**Computed defect formation energy and maximum shift of a host atom of point defects in crystals that contain oxygen**

For 16 point defects in crystals that contain oxygen, the defect formation energy and maximum shift of a host atom given here were obtained from calculations with SevenNet-l3i5, performed in SevenNet.

| crystal | crystal structure | defect | defect formation energy (eV) | max. shift of a host atom (Å) |
|---|---|---|---|---|
| SrZrTeO6 | P312 | Zr interstitial, cell of 28 atoms | −3.88 | 0.39 |
| SrCu2O3 | Cmmm | Li interstitial, cell of 37 atoms | −1.42 | 0.16 |
| GeSnO4 | Cmmm | Ge-on-Sn antisite, cell of 24 atoms | 0.23 | 0.13 |
| BaSrIn2O5 | Cc | Ba-on-Sr antisite, cell of 36 atoms | 0.39 | 0.22 |
| MgAlInO4 | Imma | O interstitial, cell of 29 atoms | 1.29 | 0.82 |
| MgZn2O3 | P3m1 | O interstitial, cell of 37 atoms | 1.67 | 0.74 |
| Y2TeO6 | R-3 | Te interstitial, cell of 37 atoms | 1.82 | 0.23 |
| ZrHf2TiO8 | P-42m | Ti-on-Hf antisite, cell of 24 atoms | 2.01 | 0.15 |
| SiGeO4 | C222_1 | Ge-on-Si antisite, cell of 24 atoms | 3.50 | 0.14 |
| YAlO3 | Imma | Al-on-Y antisite, cell of 40 atoms | 3.54 | 0.54 |
| HfSiO4 | Cmmm | O vacancy (next to 1 Hf and 2 Si), cell of 23 atoms | 5.11 | 0.41 |
| GaInO3 | R-3 | In interstitial, cell of 41 atoms | 5.65 | 0.53 |
| SiO2 | C2 | O vacancy (site 4 of 5), cell of 35 atoms | 5.95 | 0.31 |
| NaGdO2 | I4_1/amd | O vacancy, cell of 31 atoms | 6.85 | 0.12 |
| MgGaInO4 | R3m | Ga vacancy, cell of 27 atoms | 8.23 | 0.39 |
| HfSiGe2O8 | Cmmm | Ge vacancy, cell of 23 atoms | 9.48 | 0.73 |

Among the crystals in the table, the O interstitial in MgAlInO4 has the largest maximum shift of a host atom, at 0.82 Å, and the O vacancy in NaGdO2 has the smallest maximum shift of a host atom, at 0.12 Å. The maximum shift of a host atom does not follow the defect formation energy in any recognizable way across the crystals listed. Although the defect formation energy of the Ge-on-Si antisite in SiGeO4 (3.50 eV) is close to that of the Al-on-Y antisite in YAlO3 (3.54 eV), the two crystals differ markedly in maximum shift of a host atom: 0.14 Å against 0.54 Å. On average, the maximum shift of a host atom is 0.65 Å for the 3 crystals that contain magnesium and 0.31 Å for the others. All defects considered are neutral, with energies given relative to the pure elements as the source and sink of atoms.